Results for crystals that contain strontium: band gap and formation energy

Using VASP 6.6.1 with PBE, we obtained the band gap and formation energy of 9 crystals that contain strontium, listed in the table below. The mean atomic mass listed here is derived from the formula rather than calculated.

```
crystal        structure  band gap (eV)  formation energy (eV/atom)  mean atomic mass (u)
BaSrZrHfO6         F-43m           3.40                      -3.328                 59.07
BaSrHfTiO6        P4/nmm           1.76                      -3.233                 54.73
Ba2SrTi3O9            Cm           2.38                      -3.138                 43.32
Ba2SrZr2SnO9        P3m1           3.88                      -2.934                 53.83
BaSrCaMgGe2O8       P3m1           3.62                      -2.451                 40.18
BaSrMn2O6          Fm-3m           0.00                      -2.201                 43.08
SrEuSe2           P4/mmm           0.00                      -2.042                 99.38
Sr4AuPt3As4     P6_3/mmc           0.00                      -0.993                119.36
SrGeSe3              R32           0.00                      -0.668                 79.43
```

Crystals with a larger band gap mostly have a lower formation energy. Compare BaSrCaMgGe2O8 and BaSrHfTiO6: the band gap is 3.62 eV for BaSrCaMgGe2O8 and 1.76 eV for BaSrHfTiO6, while the formation energy is -2.451 eV/atom and -3.233 eV/atom. Against the tendency, the formation energy of BaSrCaMgGe2O8 is higher.

Measured band gaps are usually larger than those calculated with PBE.